For 10 crystals of space group C2/m, the table gives the shear modulus, maximum zone-centre phonon frequency without LO shift and density as calculated with PET-MAD-S 1.6 using UPET 0.3.1.

| crystal | shear modulus (GPa) | max. phonon at Γ, no LO shift (cm⁻¹) | density (g/cm³) |
|---|---|---|---|
| Zr2Ti3N5 | 142.37 | 587.9 | 6.16 |
| La5SbN4 | 39.35 | 463.9 | 6.52 |
| HfNbGa6 | 75.86 | 238.8 | 8.83 |
| W3Si4Ge2 | 158.66 | 416.3 | 10.73 |
| Mg3Al4 | 26.94 | 309.7 | 2.33 |
| In5Ag2 | 4.78 | 133.3 | 8.31 |
| La5PN4 | 53.96 | 397.7 | 6.61 |
| La5AsN4 | 51.43 | 402.7 | 6.81 |
| TiNbN2 | 135.92 | 606.0 | 6.91 |
| Zr4TiC5 | 159.26 | 654.9 | 6.23 |

The highest maximum zone-centre phonon frequency without LO shift is found for Zr4TiC5 and the lowest for In5Ag2, with 654.9 cm⁻¹ and 133.3 cm⁻¹. Where the shear modulus is higher, the maximum zone-centre phonon frequency without LO shift is usually higher as well. Compared with La5SbN4, HfNbGa6 has the higher shear modulus (75.86 GPa against 39.35 GPa) and still the lower maximum zone-centre phonon frequency without LO shift (238.8 cm⁻¹ against 463.9 cm⁻¹). Crystals that contain titanium, 3 in number, average 616.3 cm⁻¹ in maximum zone-centre phonon frequency without LO shift. The remaining ones average 337.5 cm⁻¹. The shear modulus hardly separates W3Si4Ge2 from Zr4TiC5 (158.66 GPa against 159.26 GPa), while the maximum zone-centre phonon frequency without LO shift does (416.3 cm⁻¹ against 654.9 cm⁻¹).